# Computed values for sheets that contain selenium: energy above the bulk and minimum direct gap

The table below covers 13 sheets that contain selenium. For each one it gives the energy above the bulk and minimum direct gap as I computed them with PBE+D3(BJ) in VASP.

| crystal | form | energy above the bulk (J/m²) | minimum direct gap (eV) |
|---|---|---|---|
| Ga2In2Se3S | 2 layers | 0.302 | 1.29 |
| W2Mo2TeSe7 | 2 layers | 0.579 | 1.27 |
| Re3Se4Cl | 2 layers | 0.446 | 1.26 |
| HfSn2Se2S4 | single layer | 0.337 | 1.24 |
| ScBi2SbTe4Se2 | single layer | 0.404 | 1.18 |
| HgSnSe2 | 2 layers | 0.500 | 1.04 |
| Bi3Sb3Te5Se4 | single layer | 0.415 | 1.00 |
| PdPtTe2Se2 | single layer | 0.923 | 0.88 |
| In4TeSeS2 | 3 layers | 0.287 | 0.87 |
| AlAuSe2 | single layer | 0.404 | 0.83 |
| ZrHfSnSe6 | 2 layers | 0.397 | 0.82 |
| In2Se2S | 2 layers | 0.323 | 0.76 |
| Zr2Se3S3 | 2 layers | 0.413 | 0.34 |

I can't see any clear relation between the minimum direct gap and the energy above the bulk in this table.